Listed below are 13 crystals that contain silver with their elastic constant C12, formation energy, Drude plasma energy and elastic constant C11, as computed with PBEsol in the unnamed plane-wave code.

```
crystal,structure,C12 (GPa),formation energy (eV/atom),Drude plasma energy (eV),C11 (GPa)
CdAg,CsCl type,96.18,-0.078,9.2,101.7
GaCuAg,P3m1,103.97,0.020,8.4,151.0
In2CuAg,P-3m1,75.21,0.034,8.4,83.2
Ga3Ag2,P-3m1,82.01,0.045,7.8,84.2
InCu4Ag,F-43m,108.65,0.005,6.9,172.6
Cu2AgPt,P4mm,124.49,-0.009,6.8,250.1
AgPdSnSb,P3m1,86.49,-0.262,6.3,118.9
NiAgRu2,I4/mmm,217.41,0.500,6.2,344.0
AgAuPd2Sn2,P-3m1,130.00,-0.315,6.0,182.7
NiAgRh2,I4/mmm,197.47,0.292,5.9,281.9
TiCuAgW,P4mm,126.92,0.117,4.8,263.7
TiAlAg2,P4mm,73.70,-0.170,4.7,186.8
TiAgPtRu,F-43m,214.49,-0.200,4.1,213.1
```

The table shows a tendency for the elastic constant C11 and the Drude plasma energy to vary in opposite directions. NiAgRu2 and TiAlAg2 are one exception. NiAgRu2 has the higher elastic constant C11 of the two, 344.0 GPa compared with 186.8 GPa, while its Drude plasma energy, 6.2 eV, is higher than that of TiAlAg2, 4.7 eV. For the 3 crystals that contain titanium, the Drude plasma energy averages 4.5 eV. The remaining crystals average 7.2 eV. The Drude plasma energy ranges from 4.1 eV for TiAgPtRu to 9.2 eV for CdAg.